Here are the calculated minimum direct gaps for 13 crystals of four elements, obtained with optB88-vdW in Quantum ESPRESSO 7.5. These values rest on structures relaxed with r2SCAN. The mean atomic mass in the table is not a calculated result. It follows from the formula.

```json
[
  {"crystal": "Rb6SbPTe8", "structure": "Amm2", "minimum direct gap (eV)": 0.39, "mean atomic mass (u)": 105.4},
  {"crystal": "K6SbPTe8", "structure": "Amm2", "minimum direct gap (eV)": 0.29, "mean atomic mass (u)": 88.0},
  {"crystal": "AlGa3TlP5", "structure": "R3m", "minimum direct gap (eV)": 0.50, "mean atomic mass (u)": 59.5},
  {"crystal": "AlGa3InP5", "structure": "R3m", "minimum direct gap (eV)": 1.05, "mean atomic mass (u)": 50.6},
  {"crystal": "Y6ScInN8", "structure": "R-3m", "minimum direct gap (eV)": 0.91, "mean atomic mass (u)": 50.3},
  {"crystal": "Y6ScGaN8", "structure": "R-3m", "minimum direct gap (eV)": 0.90, "mean atomic mass (u)": 47.5},
  {"crystal": "Y6ScAlN8", "structure": "R-3m", "minimum direct gap (eV)": 0.87, "mean atomic mass (u)": 44.8},
  {"crystal": "Zr2HfTiO8", "structure": "P-1", "minimum direct gap (eV)": 2.54, "mean atomic mass (u)": 44.7},
  {"crystal": "TaNb2AsO10", "structure": "Pm", "minimum direct gap (eV)": 0.83, "mean atomic mass (u)": 43.0},
  {"crystal": "HfSiGeO6", "structure": "P2", "minimum direct gap (eV)": 4.53, "mean atomic mass (u)": 41.7},
  {"crystal": "Mg3Zn3Cd2O8", "structure": "Cm", "minimum direct gap (eV)": 0.73, "mean atomic mass (u)": 38.9},
  {"crystal": "Al4GaAsP4", "structure": "R3m", "minimum direct gap (eV)": 1.80, "mean atomic mass (u)": 37.6},
  {"crystal": "SiGeSnO6", "structure": "P2", "minimum direct gap (eV)": 2.93, "mean atomic mass (u)": 35.0}
]
```

The mean atomic mass and the minimum direct gap mostly run opposite: where the mean atomic mass is higher, the minimum direct gap tends to be smaller. Not every pair follows the tendency. AlGa3InP5 has a higher mean atomic mass than Mg3Zn3Cd2O8 (50.6 u against 38.9 u), yet its minimum direct gap of 1.05 eV is larger than the 0.73 eV of Mg3Zn3Cd2O8.

Of the crystals, 5 contain oxygen. Their mean minimum direct gap is 2.31 eV, that of the others 0.84 eV. The minimum direct gap ranges from 0.29 eV for K6SbPTe8 to 4.53 eV for HfSiGeO6.